### Crystals with the zinc-blende structure: band gaps

The numbers below are calculated, not measured. They give band gaps for 11 crystals with the zinc-blende structure, from RPBE runs in PySCF. The structures were relaxed with PBEsol before these calculations. The mean atomic mass is not a result of the runs. It comes from the formula.

| crystal | mean atomic mass (u) | band gap (eV) |
|---|---|---|
| BN | 12.41 | 4.6 |
| AlAs | 50.95 | 1.6 |
| ZrC | 51.62 | 0.5 |
| SnC | 65.36 | 1.3 |
| GaAs | 72.32 | 0.5 |
| AlSb | 74.37 | 1.4 |
| GeSn | 95.67 | 0.0 |
| CdSe | 95.69 | 0.8 |
| TaC | 96.48 | 0.0 |
| CdTe | 120.00 | 0.8 |
| BiSb | 165.37 | 0.0 |

Mean atomic mass and band gap tend to go opposite ways. Where the mean atomic mass is higher, the band gap is usually smaller. Compare AlSb with ZrC. AlSb has a higher mean atomic mass (74.37 u against 51.62 u). Its band gap, though, is larger: 1.4 eV against 0.5 eV.